Using MACE with MACE-MPA-0, we calculated the Poisson's ratio and mean nearest-neighbour distance of 12 crystals of space group Pm-3m. The table summarises these values.

| crystal | Poisson's ratio | mean nearest-neighbour distance (Å) |
|---|---|---|
| Ti3VCo8Sn4 | 0.3808 | 2.6117 |
| Ce3ZrO8 | 0.3466 | 2.2913 |
| Cr3GaN | 0.3404 | 2.0701 |
| ZnCo3N | 0.3216 | 2.0202 |
| Hf3CrN4 | 0.3083 | 2.2338 |
| Ge4TeS3 | 0.2767 | 2.8047 |
| Ta4Si3C | 0.2737 | 2.4573 |
| Ti3AlC | 0.2664 | 2.2485 |
| Mn3AlC | 0.2517 | 2.0772 |
| Ca3ZnO | 0.2490 | 2.6256 |
| Mg3ZnO4 | 0.2369 | 2.1391 |
| BaB6 | 0.2065 | 1.9353 |

- For this set of crystals, the mean nearest-neighbour distance and the Poisson's ratio vary without any clear link between them.
- Among these crystals, Ti3VCo8Sn4 has the highest Poisson's ratio, at 0.3808, and BaB6 the lowest Poisson's ratio, at 0.2065.
- The mean nearest-neighbour distance of Ti3VCo8Sn4 (2.6117 Å) is close to that of Ca3ZnO (2.6256 Å). Their Poisson's ratio, however, is quite different, 0.3808 for Ti3VCo8Sn4 and 0.2490 for Ca3ZnO.
- If we separate out the 3 crystals that contain nitrogen, their Poisson's ratio averages 0.3234. For the rest, the average is 0.2765.